Calculations with PBE in VASP supplied the formation energy and mean nearest-neighbour distance for the 9 crystals of space group P4/mmm listed here. The mean atomic mass is included for reference. It depends only on the formula and not on any calculation.

| crystal | formation energy (eV/atom) | mean atomic mass (u) | mean nearest-neighbour distance (Å) |
|---|---|---|---|
| CoPdSi4 | -0.354 | 46 | 2.36 |
| CaAl2PbO6 | -2.199 | 40 | 2.04 |
| TaCrN2 | -0.714 | 65 | 2.13 |
| Ni7Au | 0.057 | 76 | 2.49 |
| TiZnPd2 | -0.542 | 82 | 2.72 |
| Al4NiCu | -0.226 | 38 | 2.47 |
| InHF2 | -1.559 | 38 | 1.99 |
| NaYBiI | -0.975 | 112 | 3.15 |
| La2ScAlO6 | -3.309 | 45 | 2.09 |

The spread in mean nearest-neighbour distance is bounded by InHF2, at 1.99 Å, and NaYBiI, at 3.15 Å. Broadly speaking, mean nearest-neighbour distance and mean atomic mass increase together in this table. One departure from the rule concerns Al4NiCu and La2ScAlO6. Although Al4NiCu has the larger mean nearest-neighbour distance (2.47 Å, compared with 2.09 Å), its mean atomic mass of 38 u is lower than the 45 u of La2ScAlO6. A close match in mean nearest-neighbour distance does not guarantee a close match in mean atomic mass. Ni7Au and Al4NiCu lie at 2.49 Å and 2.47 Å in the one, yet at 76 u and 38 u in the other. Not every crystal in this list is known to be obtainable, and calculations of this sort cannot decide the question. A few exist only on paper.